Calculated effective electron mass and effective hole mass of crystals of two elements

This table summarizes effective electron mass and effective hole mass of 12 crystals of two elements, as computed at the PBEsol level with Elk. All structures had previously been relaxed at the PBE level. The mean atomic mass is not a calculated result but follows from the formula.

```
crystal  structure  electron mass (mₑ)  mean atomic mass (u)  hole mass (mₑ)
Cs3Sb        Fm-3m                0.14                   130             0.7
CdSe      wurtzite                0.04                    96             0.1
AlN       wurtzite                0.29                    20             0.6
Y2O3         P-3m1                0.78                    45             0.9
Sn3As4       P-43m                0.08                    94             0.4
CaO      rock salt                0.56                    28             0.8
CdS       wurtzite                0.11                    72             0.3
CaSe     rock salt                0.39                    60             0.4
CaTe     rock salt                0.36                    84             0.3
CdTe      wurtzite                0.05                   120             0.1
CaS      rock salt                0.42                    36             0.5
MgO      rock salt                0.33                    20             0.8
```

The data show a tendency for effective electron mass to be larger where effective hole mass is larger. An exception is Cs3Sb, whose effective hole mass of 0.7 mₑ exceeds that of CaSe (0.4 mₑ), yet whose effective electron mass (0.14 mₑ) is smaller than that of CaSe (0.39 mₑ). Among the 3 crystals that contain oxygen, the mean effective hole mass is 0.8 mₑ. For all others it is 0.4 mₑ.